We computed the maximum shift of a host atom and density of states near the Fermi level of 6 point defects in crystals that contain tellurium at the PBE level in GPAW, and the table gathers the values.

```
crystal	crystal structure	defect	max. shift of a host atom (Å)	DOS within 0.4 eV of the Fermi level (states/eV per atom)
PtTe	R-3m	Pt interstitial, cell of 29 atoms	0.10	0.5
PtTeSe	P-3m1	Pt-on-Se antisite, cell of 24 atoms	0.19	0.4
B2TeS2	–	Te vacancy, sheet, cell of 34 atoms	0.18	0.3
Ti5Te4	I4/m	Te vacancy, cell of 26 atoms	0.10	1.0
FeTe	NiAs type	Fe vacancy, cell of 31 atoms	0.06	1.0
GaIn2Te3	Immm	Te-on-In antisite, cell of 30 atoms	0.10	0.4
```

Crystals with a higher density of states near the Fermi level mostly show a smaller maximum shift of a host atom, although not every pair need follow this. Compare the Pt-on-Se antisite in PtTeSe and the Te vacancy in B2TeS2. The Pt-on-Se antisite in PtTeSe has the higher density of states near the Fermi level, 0.4 states/eV per atom against 0.3 states/eV per atom, yet the maximum shift of a host atom of the Pt-on-Se antisite in PtTeSe, at 0.19 Å, is larger than the 0.18 Å of the Te vacancy in B2TeS2. The maximum shift of a host atom ranges from 0.06 Å for the Fe vacancy in FeTe to 0.19 Å for the Pt-on-Se antisite in PtTeSe.